# Hafnium vacancies and their calculated defect formation energy and maximum gap near the Fermi level

The following table covers 9 hafnium vacancies. Their defect formation energy and maximum gap near the Fermi level are not measured values but results of PBE calculations that I carried out with SIESTA 5.4.2.

| crystal | crystal structure | defect | defect formation energy (eV) | max. gap near the Fermi level (eV) |
|---|---|---|---|---|
| Hf5GeN8 | I-4 | Hf vacancy (site 1 of 2), cell of 27 atoms | 10.953 | 1.4 |
| Hf2GeSnO8 | Cmm2 | Hf vacancy (site 2 of 2), cell of 23 atoms | 15.924 | 1.5 |
| HfSnO4 | Cmmm | Hf vacancy, cell of 23 atoms | 16.740 | 2.1 |
| HfZn2SnO6 | R3 | Hf vacancy, cell of 39 atoms | 15.745 | 2.3 |
| Hf4Si2GeSnO16 | P-4m2 | Hf vacancy (site 1 of 3), cell of 23 atoms | 15.942 | 2.9 |
| ZrHfO4 | P-4m2 | Hf vacancy, cell of 23 atoms | 15.974 | 3.0 |
| Sr2ZrHfO6 | P4/mbm | Hf vacancy, cell of 39 atoms | 16.570 | 3.5 |
| MgHf2ZnO6 | R3 | Hf vacancy (site 1 of 2), cell of 39 atoms | 16.318 | 3.9 |
| Hf2SiGeO8 | I-4 | Hf vacancy (site 2 of 2), cell of 23 atoms | 17.244 | 4.6 |

At 4.6 eV, the maximum gap near the Fermi level of the Hf vacancy in Hf2SiGeO8 is the largest in the set. The smallest maximum gap near the Fermi level belongs to the Hf vacancy in Hf5GeN8, with 1.4 eV. As a tendency, the maximum gap near the Fermi level and the defect formation energy rise together: the crystals whose maximum gap near the Fermi level is larger are mostly those whose defect formation energy is higher. The tendency does not hold for the Hf vacancy in ZrHfO4 and the Hf vacancy in HfSnO4. The maximum gap near the Fermi level is 3.0 eV for the Hf vacancy in ZrHfO4 and 2.1 eV for the Hf vacancy in HfSnO4, so it is larger for the Hf vacancy in ZrHfO4, whereas the defect formation energy of the Hf vacancy in ZrHfO4 (15.974 eV) is lower than that of the Hf vacancy in HfSnO4 (16.740 eV). The 4 crystals that contain tin have a mean maximum gap near the Fermi level of 2.2 eV, and the others one of 3.3 eV.